Listed below are 12 crystals that contain palladium with their density of states near the Fermi level and net spin moment per atom, as obtained from r2SCAN calculations in VASP 6.6.1. These calculations were performed on structures that had already been relaxed at the PBEsol level. The mean atomic mass listed in the table follows from the formula of each crystal rather than from the computed results.

```
crystal,structure,DOS within 0.2 eV of the Fermi level (states/eV per atom),net moment per atom (μB),mean atomic mass (u)
CoNiPd2,Pmmm,0.985,0.87,82.62
MnPd7,Cmmm,0.938,0.83,99.98
Fe2CoPd,P-6m2,0.931,2.01,69.26
Mn2Co3Pd,P3m1,0.890,1.60,65.52
CoPd3,P4/mmm,0.819,0.77,94.55
MnCo2Pd5,Cmmm,0.767,1.18,88.11
Fe2Co3Pd,P3m1,0.734,1.88,65.82
FeCo2Pd,I4/mmm,0.688,1.74,70.03
MnFeCoPd,P4mm,0.644,2.11,69.03
Fe2PdPt,Cmmm,0.578,1.73,103.30
Co3Pd2RuSi3,Amm2,0.469,0.42,63.88
Mn2NiPdSb2,R3m,0.292,1.37,86.42
```

When the crystals are ordered by mean atomic mass, the values of the net spin moment per atom show no clear trend. Of all entries, MnFeCoPd has the largest net spin moment per atom, at 2.11 μB, and Co3Pd2RuSi3 the smallest, at 0.42 μB.